Below are calculated maximum atomic spin moment and maximum gap near the Fermi level for 10 point defects in crystals that contain manganese. Method: LDA, program: CP2K. Before these calculations, the structures had been relaxed with PBEsol.

<table>
<tr><th>crystal</th><th>crystal structure</th><th>defect</th><th>max. spin moment of an atom (μB)</th><th>max. gap near the Fermi level (eV)</th></tr>
<tr><td>CsRbMnF6</td><td>F-43m</td><td>Fe-doped, cell of 36 atoms</td><td>3.314</td><td>1.3</td></tr>
<tr><td>MnCO3</td><td>R-3c</td><td>Ga-doped, cell of 40 atoms</td><td>4.750</td><td>0.8</td></tr>
<tr><td>Mn2SeS</td><td>R-3m</td><td>Se vacancy, cell of 27 atoms</td><td>4.313</td><td>0.7</td></tr>
<tr><td>MnNiF4</td><td>Cmmm</td><td>F vacancy (next to 1 Mn and 2 Ni), cell of 23 atoms</td><td>4.863</td><td>0.2</td></tr>
<tr><td>MnZnO3</td><td>R32</td><td>La-doped, cell of 40 atoms</td><td>2.732</td><td>0.8</td></tr>
<tr><td>TiMnO3</td><td>R3c</td><td>Ag-doped, cell of 40 atoms</td><td>4.452</td><td>0.7</td></tr>
<tr><td>MnTe</td><td>Cmc2_1</td><td>N interstitial, cell of 33 atoms</td><td>4.524</td><td>0.5</td></tr>
<tr><td>Cs2MnCl4</td><td>I4/mmm</td><td>O interstitial, cell of 29 atoms</td><td>4.654</td><td>1.6</td></tr>
<tr><td>ZrMnO3</td><td>R-3</td><td>Mn interstitial, cell of 41 atoms</td><td>4.654</td><td>1.0</td></tr>
<tr><td>Cs2MnS2</td><td>Ibam</td><td>12.5% P</td><td>4.556</td><td>0.4</td></tr>
</table>

The largest maximum atomic spin moment belongs to the F vacancy in MnNiF4 (4.863 μB), the smallest to La-doped MnZnO3 (2.732 μB). I don't see any clear relation between maximum gap near the Fermi level and maximum atomic spin moment in this table.